# Crystals that contain indium: Poisson's ratio, mean nearest-neighbour distance and Young's modulus

This brief covers 14 crystals that contain indium. Their Poisson's ratio, mean nearest-neighbour distance and Young's modulus were calculated with PBEsol, run in VASP.

```
crystal	structure	Poisson's ratio	mean nearest-neighbour distance (Å)	Young's modulus (GPa)
Zn2InPN4	I-4	0.29	1.82	218
Al2GaInO6	P-3m1	0.30	1.92	246
LuScAlInO6	R3	0.31	2.00	199
YScIn2N4	Pmm2	0.27	2.29	253
Rb2NaInF6	Fm-3m	0.26	2.30	58
AlGaIn2S6	R3	0.34	2.42	82
Al2InBiP2	Cm	0.28	2.45	83
AlGa2InSb4	Pmm2	0.27	2.68	69
Al2InSb3	P3m1	0.28	2.69	66
InCuAg2	P3m1	0.39	2.74	69
AgInTe2	I-42d	0.35	2.76	39
Nb3In	Fm-3m	0.47	2.87	28
TmInAg2	Heusler	0.39	2.98	54
CaIn3	Cu3Au type	0.27	3.28	61
```

Values of mean nearest-neighbour distance range from 1.82 Å for Zn2InPN4 to 3.28 Å for CaIn3. As a tendency, a larger mean nearest-neighbour distance goes with a lower Young's modulus.

For InCuAg2 and Rb2NaInF6 the order is different: InCuAg2 has the larger mean nearest-neighbour distance (2.74 Å versus 2.30 Å), while its Young's modulus (69 GPa) is higher than that of Rb2NaInF6 (58 GPa). A similar mean nearest-neighbour distance does not mean a similar Young's modulus. For YScIn2N4 and Rb2NaInF6 the mean nearest-neighbour distance is 2.29 Å and 2.30 Å, but the Young's modulus is 253 GPa and 58 GPa.